Crystals that contain zinc: computed mean nearest-neighbour distance, density and band gap

Using VASP at the PBEsol+D3(BJ)+U level, we obtain the mean nearest-neighbour distance, density and band gap of 9 crystals that contain zinc, listed in the table. We take the mean atomic mass directly from the formula, not from the calculations.

```
crystal     structure  mean nearest-neighbour distance (Å)  density (g/cm³)  mean atomic mass (u)  band gap (eV)
ZnCdTe2         P-4m2                               2.6444              6.1                 108.2           1.09
ZnCu2GeTe4      I-42m                               2.5245              6.3                  96.9           0.00
ZnCdTeSe         Pmm2                               2.5132              6.0                  96.1           0.76
ZnCdSn2As4        I-4                               2.4838              5.8                  89.4           0.00
ZnSnAs2         I-42d                               2.4526              5.8                  83.5           0.26
ZnCdSeS          P3m1                               2.3908              5.4                  72.2           0.76
Zn2TeS          P-4m2                               2.3847              5.4                  72.6           1.11
ZnCu2GeSe4      I-42m                               2.3573              5.9                  72.6           0.35
ZnCu2GeS4       I-42m                               2.2372              4.7                  49.2           1.17
```

Crystals with a larger mean nearest-neighbour distance mostly have a higher mean atomic mass as well. A case that does not fit is the comparison of ZnCdSeS (mean nearest-neighbour distance 2.3908 Å, mean atomic mass 72.2 u) with ZnCu2GeSe4 (mean nearest-neighbour distance 2.3573 Å, mean atomic mass 72.6 u), where the larger mean nearest-neighbour distance is accompanied by a lower mean atomic mass. The mean nearest-neighbour distance rises steadily through the series ZnCu2GeS4 2.2372 Å, ZnCu2GeSe4 2.3573 Å, ZnCu2GeTe4 2.5245 Å, in which one element descends its group. ZnCdTe2 has the largest mean nearest-neighbour distance in the table (2.6444 Å), and ZnCu2GeS4 has the smallest mean nearest-neighbour distance (2.2372 Å).